## Calculated minimum optical phonon frequency and mean nearest-neighbour distance for crystals of space group P2_1/m

The minimum optical phonon frequency and mean nearest-neighbour distance of 6 crystals of space group P2_1/m were calculated with r2SCAN+rVV10, using the unnamed plane-wave code, and are collected in the table.

```
crystal  min. optical phonon at Γ (cm⁻¹)  mean nearest-neighbour distance (Å)
ReWTeS3                            20.18                                 2.44
WMoTeS3                            21.96                                 2.45
PbSeO3                             54.38                                 1.86
TiS3                               82.22                                 2.25
MoO3                               99.18                                 1.76
V2O5                              101.25                                 1.69
```

- The lowest minimum optical phonon frequency in the table is that of ReWTeS3 (20.18 cm⁻¹), and the highest minimum optical phonon frequency is that of V2O5 (101.25 cm⁻¹).
- In most cases, the minimum optical phonon frequency is lower where the mean nearest-neighbour distance is larger.
- The tendency does not hold for WMoTeS3 relative to ReWTeS3: with 2.45 Å against 2.44 Å, WMoTeS3 has the larger mean nearest-neighbour distance, but its minimum optical phonon frequency of 21.96 cm⁻¹ is higher than that of ReWTeS3, 20.18 cm⁻¹.
- Separating the 3 crystals that contain sulfur from the others gives mean minimum optical phonon frequency values of 41.45 cm⁻¹ and 84.94 cm⁻¹, respectively.